**Crystals of space group P4_2/mnm and their calculated band gaps**

The band gaps of 7 crystals of space group P4_2/mnm, calculated at the LDA (VWN) level with FLEUR MaX-R8.1, are listed in the table. Prior to these calculations, all structures were relaxed with r2SCAN. The values of the mean atomic mass are derived from the composition alone and are not results of the calculations.

| crystal | mean atomic mass (u) | band gap (eV) |
|---|---|---|
| MoO2 | 43 | 0.00 |
| BiO2 | 80 | 0.00 |
| In3Ru | 111 | 0.25 |
| CdSe | 96 | 0.45 |
| ZnSe | 72 | 1.17 |
| MgSe | 52 | 2.35 |
| HfO2 | 70 | 3.82 |

Within this table, the band gap shows no systematic dependence on the mean atomic mass. Band gaps obtained with LDA (VWN) are usually smaller than measured ones.